## Table of band gap and mean nearest-neighbour distance for crystals that contain lutetium

The table below lists the band gap and mean nearest-neighbour distance of 12 crystals that contain lutetium, as I calculated them with r2SCAN+rVV10 in the unnamed plane-wave code.

```
crystal	structure	band gap (eV)	mean nearest-neighbour distance (Å)
Lu2Sn2O7	Fd-3m	3.47	2.09
Lu2Ge2O7	Fd-3m	4.17	1.95
LuAuO2	P6_3/mmc	2.72	2.07
Ba3Lu2O6	I4/mmm	2.67	2.26
LuYNi2Sb2	P-4m2	0.34	2.70
LuCuCl2F2	P4mm	1.14	2.30
LaLuZr2O7	Imma	3.56	2.13
LuNiSb	half-Heusler	0.31	2.68
LaLuTa2S8	Cm	0.52	2.43
Lu2Bi2AsCl	P3m1	0.00	2.93
LuPbAsI2	P-6m2	1.13	3.02
LuMnRh2	Heusler	0.00	2.75
```

Where the mean nearest-neighbour distance is larger, the band gap tends to be smaller. I note LuPbAsI2 and LuNiSb as one departure from the rule. The mean nearest-neighbour distance of LuPbAsI2 (3.02 Å) is larger than that of LuNiSb (2.68 Å), and still its band gap, 1.13 eV, is larger than 0.31 eV. The tendency likewise fails for LaLuZr2O7 and LuAuO2. With 2.13 Å, LaLuZr2O7 has the larger mean nearest-neighbour distance of the two (LuAuO2: 2.07 Å), and still its band gap of 3.56 eV is larger than the 2.72 eV of LuAuO2. The mean nearest-neighbour distance of LuPbAsI2, 3.02 Å, is the largest in the table, and that of Lu2Ge2O7, 1.95 Å, is the smallest.